The values in the following table, the band gaps of 19 crystals that contain lutetium, were obtained from r2SCAN calculations in VASP 6.6.1. Before these calculations, the structures were relaxed with PBE, which is not the method used for the values themselves. The column with the mean atomic mass comes from the formula of each crystal, not from the calculations.

| crystal | mean atomic mass (u) | band gap (eV) |
|---|---|---|
| Lu2ScInN4 (R3m) | 70.72 | 1.33 |
| LuScTa2Se8 (Cm) | 101.13 | 0.87 |
| LuGaSn (Imma) | 121.13 | 0.00 |
| LuAl2BiO6 (R32) | 53.39 | 3.01 |
| LuRu5 (P6/mmm) | 113.39 | 0.00 |
| LuScTa2O8 (P2) | 59.15 | 4.58 |
| LuYBiSb (R3m) | 148.65 | 0.00 |
| LuNi2P2C (I4/mmm) | 61.05 | 0.00 |
| LuBi2N3 (Immm) | 105.83 | 0.15 |
| LuYGa2O6 (P4/mmm) | 49.93 | 3.37 |
| LuYGa2O6 (I-42m) | 49.93 | 4.23 |
| LuScTi2O6 (P-3m1) | 41.17 | 0.00 |
| LuNbO4 (P2_1) | 55.31 | 3.15 |
| LuFePt (Imma) | 141.97 | 0.00 |
| LuInAu2 (Heusler) | 170.93 | 0.00 |
| LaLuAl2O6 (Pmma) | 46.38 | 4.78 |
| LuGaGe (P-6m2) | 105.77 | 0.00 |
| LuAlO3 (R3c) | 49.99 | 5.96 |
| LaLuAl2O6 (P4/mmm) | 46.38 | 3.70 |

The mean band gap is 3.64 eV for the 9 crystals that contain oxygen and 0.24 eV for those that do not. On the whole, the mean atomic mass is lower where the band gap is larger, although the rule is not strict. Not every pair fits, however. Compared with LuScTi2O6, LuScTa2O8 has the larger band gap, 4.58 eV against 0.00 eV, and still its mean atomic mass of 59.15 u is higher than the 41.17 u of LuScTi2O6. The comparison of LuBi2N3 and LuNi2P2C gives one more exception, because LuBi2N3 has the larger band gap (0.15 eV against 0.00 eV) and still a mean atomic mass that is higher, namely 105.83 u for LuBi2N3 compared with 61.05 u for LuNi2P2C.